**Crystals of space group P3m1 that contain sulfur and their lattice parameter a and minimum direct gap**

The following table gives calculated values for the lattice parameter a and minimum direct gap of 12 crystals of space group P3m1 that contain sulfur. All values come from HSE06 calculations performed in VASP.

```
crystal     a (Å)  minimum direct gap (eV)
CdHgSeS      4.27                     0.78
Cd5HgSe2S4   4.24                     1.30
HgPbSeS      4.23                     1.33
CdS          4.17                     2.13
Mg5HgSe2S4   4.12                     2.24
ZnHgSeS      4.10                     1.23
MgS          4.00                     4.54
Zn3Se2S      3.97                     2.46
Zn5HgSe2S4   3.95                     1.85
MgZnS2       3.92                     3.64
ZnS          3.84                     3.30
AlAgS2       3.52                     2.96
```

A larger lattice parameter a is usually accompanied by a smaller minimum direct gap in this table. An exception is MgS compared with AlAgS2. Its lattice parameter a is larger: 4.00 Å versus 3.52 Å. Its minimum direct gap is larger: 4.54 eV versus 2.96 eV. The extremes of the lattice parameter a in this set are CdHgSeS, at 4.27 Å, and AlAgS2, at 3.52 Å, the former being the largest and the latter the smallest.

The calculations say nothing about whether all of these crystals can be prepared, and some of them have so far existed only on paper.